# Computed density and mean nearest-neighbour distance of crystals that contain titanium

For 17 crystals that contain titanium, the density and mean nearest-neighbour distance were computed with PET-OMat-S in UPET. The table shows them. Unlike the other columns, the mean atomic mass follows directly from the formula.

| crystal | density (g/cm³) | mean nearest-neighbour distance (Å) | mean atomic mass (u) |
|---|---|---|---|
| TiWN2 (P4/mmm) | 10.83 | 2.1484 | 64.93 |
| TiAlRu6 (Pmm2) | 10.03 | 2.6316 | 85.16 |
| YTiSi (P4/nmm) | 4.44 | 2.7909 | 54.95 |
| HfTiVN3 (P-3m1) | 8.76 | 2.1441 | 53.22 |
| ZrHf4TiSi2O16 (P-4m2) | 6.73 | 1.8216 | 48.55 |
| HfTiSi4 (Amm2) | 6.08 | 2.5411 | 56.45 |
| TiNiPt2Si4 (Pm) | 8.60 | 2.4310 | 76.13 |
| TiTa2VC4 (Pmmm) | 10.04 | 2.1803 | 63.59 |
| Hf2TiSi4Ge (Pm) | 7.25 | 2.5127 | 73.73 |
| Hf3TiO8 (C222) | 7.27 | 2.0177 | 59.28 |
| La2Ti2O7 (Fd-3m) | 5.59 | 2.0775 | 44.14 |
| TiNb2N3 (C2/m) | 7.22 | 2.1418 | 45.95 |
| TiWSi2Ge2 (C2) | 8.12 | 2.5625 | 72.19 |
| TiTaNb2O8 (Pmmm) | 6.29 | 2.0160 | 45.22 |
| SrTiO3 (P4mm) | 4.94 | 2.0765 | 36.70 |
| HfTi2Si2 (I4/mmm) | 6.65 | 2.5242 | 66.08 |
| Ti4Ta2CrAlC4 (P-3m1) | 7.38 | 2.2492 | 56.70 |

There is a tendency for the mean atomic mass to be higher in crystals whose mean nearest-neighbour distance is larger. Compare YTiSi with TiNiPt2Si4: mean nearest-neighbour distance 2.7909 Å against 2.4310 Å, mean atomic mass 54.95 u against 76.13 u. The mean nearest-neighbour distance of YTiSi is larger, and still its mean atomic mass is lower.